Here we compare 7 crystals that contain hafnium. We calculate their density and volume per atom with PET-OMat-S, using UPET. We obtain the mean atomic mass from the formula alone, not from the calculations.

| crystal | density (g/cm³) | mean atomic mass (u) | volume per atom (Å³) |
|---|---|---|---|
| Hf5NbN6 (P2/m) | 12.8 | 89.12 | 11.57 |
| Hf2VC3 (I4/mmm) | 10.7 | 73.99 | 11.47 |
| HfTiSi2 (P2_1/m) | 7.3 | 70.63 | 16.12 |
| HfTiSi3Ge (Cm) | 6.7 | 63.87 | 15.83 |
| Sr2HfTaO6 (P4/mmm) | 7.6 | 63.07 | 13.80 |
| HfTiO4 (Cm) | 5.9 | 48.39 | 13.54 |
| HfTi3O8 (Pm) | 3.5 | 37.51 | 17.98 |

Where the volume per atom is larger, the density tends to be lower. HfTiSi2 and HfTiO4 break the tendency. The volume per atom is larger for HfTiSi2 (16.12 Å³, against 13.54 Å³), while the density is higher for HfTiSi2 (7.3 g/cm³, against 5.9 g/cm³). Although HfTiSi2 has more volume per atom than HfTiO4, its atoms are heavier on average: 70.63 u compared with 48.39 u. Density is mean atomic mass over volume per atom, so this mass difference makes HfTiSi2 the denser crystal. Of all entries, HfTi3O8 shows the largest volume per atom (17.98 Å³), while Hf2VC3 shows the smallest volume per atom (11.47 Å³). The 4 crystals that contain titanium have a mean volume per atom of 15.87 Å³, while the others average 12.28 Å³.